For 6 films that contain potassium I ran PBE+D4 calculations in VASP 6.6.1. The table gives the resulting ionisation energy, band gap and electron affinity. The structures were relaxed beforehand with PBEsol.

```json
[
  {"crystal": "KTlCl2(10-10)", "crystal structure": "P-3m1", "film": "11.2 Å", "ionisation energy (eV)": 6.04, "band gap (eV)": 3.675, "electron affinity (eV)": 2.36},
  {"crystal": "KCaCO3F(11-20)", "crystal structure": "–", "film": "8 Å, O at the surface", "ionisation energy (eV)": 5.74, "band gap (eV)": 3.916, "electron affinity (eV)": 1.83},
  {"crystal": "KNaI2(11-20)", "crystal structure": "R-3m", "film": "4.7 Å", "ionisation energy (eV)": 5.63, "band gap (eV)": 3.648, "electron affinity (eV)": 1.98},
  {"crystal": "K3Ca3C3S2O7F3(11-20)", "crystal structure": "–", "film": "8 Å, S at the surface", "ionisation energy (eV)": 5.53, "band gap (eV)": 3.390, "electron affinity (eV)": 2.14},
  {"crystal": "K3Ca3Se2C3O7F3(11-20)", "crystal structure": "–", "film": "8 Å, Se at the surface", "ionisation energy (eV)": 5.05, "band gap (eV)": 2.797, "electron affinity (eV)": 2.26},
  {"crystal": "K2ZnCdBi2(11-20)", "crystal structure": "P-6m2", "film": "9.6 Å", "ionisation energy (eV)": 3.81, "band gap (eV)": 0.625, "electron affinity (eV)": 3.18}
]
```

The band gap ranges from 0.625 eV for K2ZnCdBi2(11-20) to 3.916 eV for KCaCO3F(11-20). A larger band gap tends to go with a higher ionisation energy, though not in every case. One exception: KCaCO3F(11-20) has a larger band gap than KTlCl2(10-10), 3.916 eV against 3.675 eV, but its ionisation energy is lower, 5.74 eV against 6.04 eV.